**Calculated formation energy and bulk modulus for crystals of space group C2/m**

The data set contains 15 crystals of space group C2/m. For each, the formation energy and bulk modulus were calculated with SevenNet-0, using SevenNet.

```
crystal        formation energy (eV/atom)  bulk modulus (GPa)
Al2In2SiO8                        -2.2537                 146
LaYCu2O4                          -2.3775                 104
ThZr2O6                           -3.5143                 125
LaTiFe4Si4                        -0.5808                 162
Y2Sc4Al3InN10                     -1.3811                 196
Na6I5Cl                           -1.4586                  15
Zn2Al5                             0.0076                  68
Al2Ga2SiO8                        -2.5030                 171
Si6GeSnO16                        -2.3293                 270
Li3Al2GaO6                        -2.5017                 126
ZrTa2Ga9                          -0.2843                 107
ScInN2                            -0.8497                 172
Ta5MoC6                           -0.5195                 318
Cr5W2                             -0.0500                 220
Zr2HfTi3N6                        -1.7461                 276
```

Of the crystals listed, Zn2Al5 has the highest formation energy (0.0076 eV/atom) and ThZr2O6 the lowest (-3.5143 eV/atom). Within the present data, the bulk modulus gives little indication of the formation energy. A similar bulk modulus does not imply a similar formation energy: Al2Ga2SiO8 (171 GPa, -2.5030 eV/atom) and ScInN2 (172 GPa, -0.8497 eV/atom) are an example. For the 6 crystals that contain oxygen, the formation energy averages -2.5799 eV/atom. The other crystals average -0.7625 eV/atom.

Calculations of this kind do not show whether all of these crystals can be made. Some of them exist only on paper.